Crystals that contain antimony and their calculated Poisson's ratio, elastic constant C44 and elastic constant C33

The following values are calculated, not measured: Poisson's ratio, elastic constant C44 and elastic constant C33 for 10 crystals that contain antimony, obtained with PBEsol in VASP 6.6.1.

| crystal | structure | Poisson's ratio | C44 (GPa) | C33 (GPa) |
|---|---|---|---|---|
| InB2SbP2 | P3m1 | 0.28 | 47.19 | 230.1 |
| AlBSbAs | R3m | 0.23 | 42.93 | 190.4 |
| Al6Sb2AsP3 | P3m1 | 0.27 | 31.89 | 139.5 |
| GaIn2SbP2 | P3m1 | 0.28 | 27.30 | 117.8 |
| AlIn3Sb2P2 | R3m | 0.30 | 22.69 | 105.8 |
| AlHgSbSe | R3m | 0.31 | 19.74 | 95.7 |
| BaSrSbCl | P4/mmm | 0.26 | 10.10 | 86.0 |
| In3AuSb2Te2 | P-4m2 | 0.33 | 22.99 | 60.1 |
| GaSbP6 | R3m | 0.26 | 29.90 | 49.3 |
| CsSbF6 | R-3 | 0.26 | 3.52 | 26.9 |

At the upper end of the elastic constant C44 values is InB2SbP2 with 47.19 GPa. At the lower end is CsSbF6 with 3.52 GPa. There is a general tendency for the elastic constant C33 to be higher in crystals whose elastic constant C44 is higher, with some departures. This does not hold for GaSbP6 and AlIn3Sb2P2. Although the elastic constant C44 of GaSbP6 is higher (29.90 GPa compared with 22.69 GPa), its elastic constant C33 is lower (49.3 GPa compared with 105.8 GPa).